The table below holds calculated values of work function and density of states near the Fermi level for 12 films with (010) faces that contain silicon. All of them come from PBEsol runs in VASP. Before these calculations, PBE relaxes the crystal structures.

| crystal | crystal structure | film | work function (eV) | DOS within 0.2 eV of the Fermi level (states/eV per atom) |
|---|---|---|---|---|
| Pd2SiGe(010) | Pmn2_1 | 11.6 Å | 4.727 | 0.47 |
| TiSi2(010) | Fddd | 10.3 Å | 4.675 | 0.55 |
| SiGeC(010) | C2/m | 6.9 Å | 4.500 | 0.26 |
| NiPdSiGe(010) | Pmc2_1 | 18.2 Å | 4.383 | 0.38 |
| WSiGe(010) | Cmcm | 12.1 Å | 4.362 | 0.53 |
| ZrTiSi4(010) | P2_1/m | 3.6 Å | 4.335 | 0.52 |
| Ti2GaSi(010) | Pmc2_1 | 15.3 Å | 4.287 | 0.94 |
| HfTiSi2(010) | P2_1/m | 5.6 Å | 4.030 | 0.52 |
| ZrTiSi2(010) | Pmc2_1 | 5.2 Å | 3.976 | 1.25 |
| ZrHfSi2(010) | – | 11 Å, Zr at the surface | 3.918 | 0.67 |
| ZrTi2TaSi4(010) | – | 14 Å, Ta at the surface | 3.594 | 0.57 |
| YVSi2(010) | Pmc2_1 | 10.8 Å | 3.205 | 0.87 |

The density of states near the Fermi level and the work function largely move in opposite directions. Ti2GaSi(010) breaks the pattern relative to ZrTi2TaSi4(010). Its density of states near the Fermi level is higher (0.94 states/eV per atom against 0.57 states/eV per atom), and still its work function is larger (4.287 eV against 3.594 eV). The work function ranges from 3.205 eV for YVSi2(010) to 4.727 eV for Pd2SiGe(010).